We ran r2SCAN calculations in VASP 6.6.1 for 9 crystals of space group Fm-3m. The table shows the resulting volume per atom, band gap and formation energy.

```
crystal    volume per atom (Å³)  band gap (eV)  formation energy (eV/atom)
BaCaTi2O6                 12.17            2.3                      -3.419
Ba2NbFeO6                 13.35            1.0                      -2.893
Na3TlF6                   15.75            4.2                      -2.471
Nb3W                      17.49            0.0                      -0.004
ZrNbF6                    17.95            0.0                      -3.216
Cd7Ag                     20.85            0.0                       0.019
Cs2SeBrF6                 22.37            0.0                      -2.063
Rb2TeI6                   45.26            1.5                      -1.045
Ba7Sr                     65.54            0.0                       0.031
```

- As a rule, a higher formation energy comes with a larger volume per atom. There may be exceptions.
- The trend is not strict. For Na3TlF6 the formation energy is -2.471 eV/atom, for ZrNbF6 it is -3.216 eV/atom. So Na3TlF6 has the higher formation energy. But the volume per atom of Na3TlF6 (15.75 Å³) is smaller than that of ZrNbF6 (17.95 Å³).
- Ba7Sr has the largest volume per atom in the table, with 65.54 Å³. BaCaTi2O6 has the smallest volume per atom, with 12.17 Å³.